# Calculated band gap and ionisation energy for films with (11-20) faces

The table lists 12 films with (11-20) faces with their band gap and ionisation energy. Every value comes from my PBE calculations in PySCF. I should mention that the geometries were relaxed beforehand with PBEsol.

| crystal | crystal structure | film | band gap (eV) | ionisation energy (eV) |
|---|---|---|---|---|
| K2BrCl(11-20) | R-3m | 9.0 Å | 4.103 | 5.65 |
| GeSnTeSe(11-20) | R3m | 8.4 Å | 0.638 | 4.62 |
| Sn2TeS(11-20) | R-3m | 8.5 Å | 0.665 | 4.49 |
| Cd2PCl(11-20) | P3m1 | 6.5 Å | 1.271 | 5.39 |
| SnPbTeS(11-20) | R3m | 6.5 Å | 0.340 | 4.16 |
| Cs2BrCl(11-20) | R-3m | 7.5 Å | 3.689 | 5.12 |
| SnPbTeSe(11-20) | R3m | 6.6 Å | 0.350 | 4.39 |
| In5As4P(11-20) | R3m | 4.3 Å | 1.604 | 5.05 |
| Pb2TeS(11-20) | P3m1 | 4.3 Å | 1.123 | 4.77 |
| BiSb(11-20) | R3m | 6.7 Å | 0.174 | 4.50 |
| HgSe(11-20) | wurtzite | 8.7 Å | 0.788 | 5.40 |
| SnGeSiC(11-20) | P3m1 | 3.7 Å | 0.716 | 4.85 |

Of all the crystals here, K2BrCl(11-20) has the largest band gap, 4.103 eV, and BiSb(11-20) the smallest band gap, 0.174 eV. I see a general trend: a higher ionisation energy usually comes with a larger band gap. An exception I noticed is HgSe(11-20): its ionisation energy of 5.40 eV is above the 5.05 eV of In5As4P(11-20), but its band gap, 0.788 eV, is smaller than the 1.604 eV I get for In5As4P(11-20). I see this again for BiSb(11-20) against SnPbTeSe(11-20). The values of 4.50 eV and 4.39 eV make BiSb(11-20) the one with the higher ionisation energy, whereas its band gap, at 0.174 eV, is smaller than the value for SnPbTeSe(11-20), 0.350 eV. I averaged the band gap separately: 3.021 eV for the 3 crystals that contain chlorine, and 0.711 eV for the rest.